**Change in volume per atom and maximum gap near the Fermi level of iodine-doped crystals**

Here we look at 20 iodine-doped crystals. Their change in volume per atom and maximum gap near the Fermi level were calculated in VASP with PBE+D3(BJ), and the table below shows the results.

\begin{tabular}{lrrrr}
\hline
crystal & crystal structure & defect & change in volume (\%) & max. gap near the Fermi level (eV) \\
\hline
W2TeSe3 & P3m1 & I-doped, cell of 24 atoms & -0.377 & 0.55 \\
WTeS & P-6m2 & I-doped, cell of 24 atoms & -0.169 & 0.46 \\
Ga2TeSe & Cm & I-doped, cell of 36 atoms & 0.211 & 0.80 \\
W4TeSe7 & P3m1 & I-doped, cell of 36 atoms & 0.802 & 0.38 \\
WMoSe4 & P-6m2 & I-doped, cell of 24 atoms & 1.044 & 0.57 \\
Sb2Te2Se & R-3m & I-doped, cell of 35 atoms & 1.071 & 0.21 \\
ScSbTeSe2 & R3m & I-doped, cell of 35 atoms & 1.213 & 0.46 \\
MoSe2 & P6\_3/mmc & I-doped, cell of 24 atoms & 1.390 & 0.48 \\
ZrSe2 & CdI2 type & I-doped, cell of 27 atoms & 1.558 & 0.21 \\
W4SeS7 & P3m1 & I-doped, cell of 48 atoms & 1.608 & 0.25 \\
WMoSe2S2 & P3m1 & I-doped, cell of 24 atoms & 1.719 & 0.36 \\
Ga2InSe3 & P3m1 & I-doped, cell of 36 atoms & 1.818 & 0.36 \\
Sn3SeS5 & P3m1 & I-doped, cell of 36 atoms & 1.896 & 0.84 \\
Sb2Se3 & Pnma & I-doped, cell of 40 atoms & 2.005 & 0.80 \\
ZrHf3Se2S6 & Cm & I-doped, cell of 24 atoms & 2.104 & 0.44 \\
HfSeS & P-3m1 & I-doped, cell of 24 atoms & 2.894 & 0.35 \\
HfS2 & CdI2 type & I-doped, +1.6\% biaxial strain in the (0001) plane, cell of 27 atoms & 2.950 & 1.14 \\
ZrHfSeS3 & P3m1 & I-doped, cell of 24 atoms & 3.151 & 0.31 \\
MoS2 & P6\_3/mmc & I-doped, cell of 24 atoms & 3.193 & 0.43 \\
MoSeS & Cm & I-doped, cell of 24 atoms & 3.240 & 0.44 \\
\hline
\end{tabular}

Of all the crystals here, I-doped MoSeS has the largest change in volume per atom (3.240 %), while I-doped W2TeSe3 has the smallest (−0.377 %). The change in volume per atom and the maximum gap near the Fermi level do not appear to be related in any clear way for these crystals. I-doped HfSeS and I-doped HfS2 have nearly equal changes in volume per atom, 2.894 % and 2.950 %, yet quite different maximum gaps near the Fermi level, 0.35 eV and 1.14 eV.